### Calculated density of states near the Fermi level, density and mean nearest-neighbour distance in crystals of space group P-62m

Calculated density of states near the Fermi level, density and mean nearest-neighbour distance are given here for 7 crystals of space group P-62m. The method is PBEsol, and the program is the unnamed code. Unlike the other columns, the mean atomic mass follows directly from the formula.

```
crystal,mean atomic mass (u),DOS within 0.2 eV of the Fermi level (states/eV per atom),density (g/cm³),mean nearest-neighbour distance (Å)
CeCdPd,119.65,2.73,9.14,2.8677
Ge,72.63,0.48,6.55,2.8434
Zr6ZnSb2,95.14,0.64,7.43,2.8363
Ti5V,48.38,1.51,4.99,2.7738
Pd2Ge,95.16,0.22,10.75,2.5227
TiReSi,87.39,0.24,10.30,2.4941
ZrO,53.61,0.05,7.07,2.1714
```

In most pairs of crystals, the one with the higher density of states near the Fermi level also has the larger mean nearest-neighbour distance. The tendency fails for Ti5V and Ge. The density of states near the Fermi level is 1.51 states/eV per atom for Ti5V and 0.48 states/eV per atom for Ge. The mean nearest-neighbour distance is 2.7738 Å for Ti5V and 2.8434 Å for Ge, so that of Ti5V is smaller. At 2.73 states/eV per atom, CeCdPd has the highest density of states near the Fermi level in the table. At the other end stands ZrO, with 0.05 states/eV per atom.